## Computed minimum direct gap and surface energy in films with (001) faces

The following 13 films with (001) faces are listed with their minimum direct gap and surface energy, as calculated with PBE in the program CP2K 2026.2.

```json
[
  {"crystal": "SrCaGe(001)", "crystal structure": "Pnma", "film": "9.2 Å", "minimum direct gap (eV)": 0.148, "surface energy (J/m²)": 0.61},
  {"crystal": "GeO2(001)", "crystal structure": "Pbcn", "film": "4.8 Å", "minimum direct gap (eV)": 2.838, "surface energy (J/m²)": 0.60},
  {"crystal": "Ta3N5(001)", "crystal structure": "Cmcm", "film": "10.3 Å", "minimum direct gap (eV)": 1.447, "surface energy (J/m²)": 1.68},
  {"crystal": "SrTe2(001)", "crystal structure": "Pa-3", "film": "15.9 Å", "minimum direct gap (eV)": 1.536, "surface energy (J/m²)": 0.28},
  {"crystal": "BiVO4(001)", "crystal structure": "I4_1/a", "film": "5.9 Å", "minimum direct gap (eV)": 2.651, "surface energy (J/m²)": 0.30},
  {"crystal": "PbSe(001)", "crystal structure": "rock salt", "film": "9.2 Å", "minimum direct gap (eV)": 0.834, "surface energy (J/m²)": 0.24},
  {"crystal": "TiO2(001)", "crystal structure": "Pbcn", "film": "7.4 Å", "minimum direct gap (eV)": 2.088, "surface energy (J/m²)": 1.13},
  {"crystal": "MgHf2O5(001)", "crystal structure": "Cmcm", "film": "5.2 Å", "minimum direct gap (eV)": 3.691, "surface energy (J/m²)": 1.70},
  {"crystal": "SiGeO4(001)", "crystal structure": "P2_1/c", "film": "4.7 Å", "minimum direct gap (eV)": 1.469, "surface energy (J/m²)": 1.40},
  {"crystal": "Al2O3(001)", "crystal structure": "C2/m", "film": "22.0 Å", "minimum direct gap (eV)": 2.771, "surface energy (J/m²)": 1.50},
  {"crystal": "Cs2CdF4(001)", "crystal structure": "I4/mmm", "film": "14.9 Å", "minimum direct gap (eV)": 4.466, "surface energy (J/m²)": 0.11},
  {"crystal": "LaLuO3(001)", "crystal structure": "Pnma", "film": "8.7 Å", "minimum direct gap (eV)": 3.146, "surface energy (J/m²)": 1.12},
  {"crystal": "ZrO2(001)", "crystal structure": "rutile", "film": "4.8 Å", "minimum direct gap (eV)": 2.540, "surface energy (J/m²)": 1.98}
]
```

The minimum direct gap ranges from 0.148 eV for SrCaGe(001) to 4.466 eV for Cs2CdF4(001). Knowing the minimum direct gap of a crystal in this table says little about its surface energy. Taking the 3 crystals that contain germanium as a group, their mean minimum direct gap is 1.485 eV. The remaining crystals average 2.517 eV.